### The calculated gap between filled and empty levels and maximum atomic spin moment of a set of point defects in crystals that contain oxygen

The table below lists the gap between filled and empty levels and maximum atomic spin moment of 7 point defects in crystals that contain oxygen, all calculated with r2SCAN+rVV10 in the unnamed plane-wave code. The crystal structures had already been relaxed with r2SCAN before these calculations were made.

| crystal | crystal structure | defect | gap between filled and empty levels (eV) | max. spin moment of an atom (μB) |
|---|---|---|---|---|
| Li4Nb3Mn3Te2O16 | Cm | Li vacancy (site 1 of 4), cell of 27 atoms | 0.78 | 4.1 |
| MgO | wurtzite | 6.25% N | 1.42 | 0.6 |
| AlCuO2 | P6_3/mmc | As-doped, cell of 32 atoms | 0.00 | 0.2 |
| Ca2NbBiO6 | Amm2 | La-doped, cell of 40 atoms | 1.09 | 0.1 |
| MnCO3 | R-3c | F interstitial, cell of 41 atoms | 0.46 | 4.3 |
| CrReO4 | P-43m | 6.25% N | 0.00 | 3.2 |
| PbSb2S3O3 | Cm | Sb vacancy, cell of 26 atoms | 0.55 | 0.2 |

In this table, the maximum atomic spin moment does not rise or fall in any consistent way with the gap between filled and empty levels.